### Calculated ionisation energy and electron affinity for films that contain arsenic

We report the ionisation energy and electron affinity of 12 films that contain arsenic. Each value was calculated with LDA, as implemented in VASP. Prior to these calculations, the structures were relaxed with PBE.

```
crystal            crystal structure                     film  ionisation energy (eV)  electron affinity (eV)
Al2AsP(11-20)                    R3m                    6.0 Å                     5.6                     5.3
Nb2AsP(010)                     Imm2                    3.4 Å                     5.1                     5.1
Ta2AsP(010)                     Imm2                    3.4 Å                     5.1                     5.0
InAs(110)                zinc blende                    6.5 Å                     5.1                     4.7
GaInSbAs(010)                   Pmm2                   11.0 Å                     4.6                     4.5
Ga5InAs6(010)                     Cm                   12.4 Å                     5.1                     4.5
GaAs(110)                zinc blende                   12.2 Å                     5.1                     4.4
AlAs(110)                zinc blende                    4.1 Å                     5.8                     4.0
AlIn2As3(11-20)                 P3m1                    4.3 Å                     5.5                     3.9
Al3GaInAs5(11-20)                R3m                    4.1 Å                     5.7                     3.9
CaMg2BiAs(11-20)                   –  10 Å, As at the surface                     4.1                     3.5
Rb3As(0001)                 P6_3/mmc                    5.4 Å                     2.2                     2.2
```

The ionisation energy and the electron affinity show no clear relation in this set. Al2AsP(11-20) and AlIn2As3(11-20) are close in ionisation energy (5.6 eV versus 5.5 eV) but differ clearly in electron affinity (5.3 eV versus 3.9 eV).